Results: mean nearest-neighbour distance and density of crystals of three elements

This page collects the mean nearest-neighbour distance and density of 20 crystals of three elements, as calculated with SevenNet-l3i5 in SevenNet. The mean atomic mass was worked out from the formula of each crystal, not from the calculations.

| crystal | structure | mean nearest-neighbour distance (Å) | density (g/cm³) | mean atomic mass (u) |
|---|---|---|---|---|
| MgSiN2 | P3m1 | 1.794 | 2.977 | 20 |
| Ta2CdO6 | P4_2/mnm | 2.033 | 8.211 | 63 |
| AlBP2 | P3m1 | 2.068 | 2.629 | 25 |
| AgAu2N | P4/mmm | 2.141 | 10.745 | 129 |
| HfTa2C3 | Immm | 2.243 | 13.728 | 96 |
| Zr3VN4 | Pm-3m | 2.271 | 6.747 | 48 |
| ZrSnO3 | cubic perovskite | 2.272 | 5.793 | 52 |
| YSc2N3 | P2/m | 2.303 | 4.814 | 37 |
| MgCd3O4 | Pm-3m | 2.346 | 6.839 | 53 |
| MgGeP2 | I-42d | 2.405 | 2.921 | 40 |
| CsCu2Cl3 | Cmcm | 2.533 | 3.716 | 61 |
| LaMn2Si2 | I4/mmm | 2.537 | 5.908 | 61 |
| Ti2MnFe | P4/mmm | 2.568 | 6.553 | 52 |
| Na2HCl | R-3m | 2.651 | 1.760 | 21 |
| TaGa6W | C2/m | 2.674 | 10.477 | 98 |
| LiGa2Pd | Pm-3m | 2.695 | 6.801 | 63 |
| CrFeTe2 | Pmma | 2.718 | 7.401 | 91 |
| CuAu2Sn3 | R-3c | 2.736 | 10.040 | 136 |
| Li2PdSb | F-43m | 2.766 | 6.170 | 61 |
| ZnIn2Te4 | spinel | 2.807 | 5.888 | 115 |

Broadly speaking, crystals whose density is higher mostly have a higher mean atomic mass too. This does not hold for MgCd3O4 and ZnIn2Te4. The density of MgCd3O4 is higher (6.839 g/cm³ against 5.888 g/cm³), but its mean atomic mass of 53 u is lower than the 115 u of ZnIn2Te4. ZnIn2Te4 is less dense than MgCd3O4 despite its heavier atoms. This is because each atom occupies more space: 32.448 Å³ against 12.915 Å³. The same happens with Zr3VN4 and CsCu2Cl3: Zr3VN4 has the higher density (6.747 g/cm³ vs 3.716 g/cm³), while its mean atomic mass (48 u) is lower than that of CsCu2Cl3 (61 u). CsCu2Cl3 has heavier atoms than Zr3VN4 but is less dense. The reason is the volume per atom, which is 27.285 Å³ for CsCu2Cl3 and 11.709 Å³ for Zr3VN4. The density of LaMn2Si2 and of ZnIn2Te4 is nearly identical, at 5.908 g/cm³ and 5.888 g/cm³, yet the mean atomic mass is 61 u for LaMn2Si2 and 115 u for ZnIn2Te4. HfTa2C3 has the highest density in the table, at 13.728 g/cm³, while Na2HCl has the lowest density, at 1.760 g/cm³. The 3 crystals that contain tantalum have a mean density of 10.805 g/cm³, compared with 5.747 g/cm³ for the rest.